Reading a table of shear modulus, density, formation energy and bulk modulus for crystals that contain hafnium

Here we look at 6 crystals that contain hafnium. For each one, the shear modulus, density, formation energy and bulk modulus were computed with PET-OMat-S, using UPET, and the results are collected in the table.

```
crystal             shear modulus (GPa)  density (g/cm³)  formation energy (eV/atom)  bulk modulus (GPa)
HfTi3ZnAu (Cm)                       48              9.1                      -0.272                 116
ScHfMn4 (F-43m)                      19              8.8                      -0.231                 133
HfNb4C3 (P6_3/mmc)                   70              8.7                      -0.455                 198
HfVN2 (P-3m1)                       134             10.0                      -1.151                 233
ZrHf2TiN4 (P2/m)                    138             10.1                      -1.785                 244
HfTa2W3C6 (Pm)                      158             14.6                      -0.277                 313
```

Start by finding the ends of the range. HfTa2W3C6 has the highest density in the table, 14.6 g/cm³, and HfNb4C3 has the lowest density, 8.7 g/cm³. There is a tendency here, though not a strict law. A higher shear modulus generally goes with a higher density. The trend breaks for HfNb4C3 and HfTi3ZnAu: HfNb4C3 has a higher shear modulus (70 GPa, against 48 GPa for HfTi3ZnAu), but the density of HfNb4C3 is lower, at 8.7 g/cm³ against 9.1 g/cm³.